# On the minimum direct gap and ionisation energy of films with (001) faces

Each of the 11 films with (001) faces in the table has been treated with HSE06@PBE in GPAW, and the minimum direct gap and ionisation energy given there are the results of these calculations. For the structures themselves, a prior relaxation with PBEsol was used.

```
crystal      crystal structure                     film  minimum direct gap (eV)  ionisation energy (eV)
LiAlO2(001)           P4_12_12                    6.3 Å                    5.519                   7.675
SrWO4(001)              I4_1/a                   11.8 Å                    6.254                   8.398
RbCl(001)            rock salt                    6.5 Å                    6.017                   7.047
HfO2(001)             I4_1/amd                   10.5 Å                    5.645                   7.133
CdS2(001)                 Pa-3                   15.7 Å                    2.424                   5.530
Na2SO4(001)               Fddd                    6.2 Å                    6.497                   8.384
NaSb(001)               P2_1/c                   11.0 Å                    1.412                   3.796
RuSe2(001)                Pa-3                    8.9 Å                    1.405                   5.508
SiGe(001)                 C2/m         13.4 Å, H-capped                    1.824                   5.055
InSe(001)                 Pnnm                    6.2 Å                    1.444                   5.829
LiBr(001)                    –  14 Å, Li at the surface                    6.099                   7.367
```

Where the minimum direct gap is larger, the ionisation energy is usually higher too. A comparison of RbCl(001) with LiAlO2(001) runs the other way. With 6.017 eV against 5.519 eV, the minimum direct gap of RbCl(001) is larger, while its ionisation energy, 7.047 eV against 7.675 eV, is lower. Averaged over the 4 crystals that contain oxygen, the ionisation energy is 7.897 eV, whereas the others average 5.733 eV.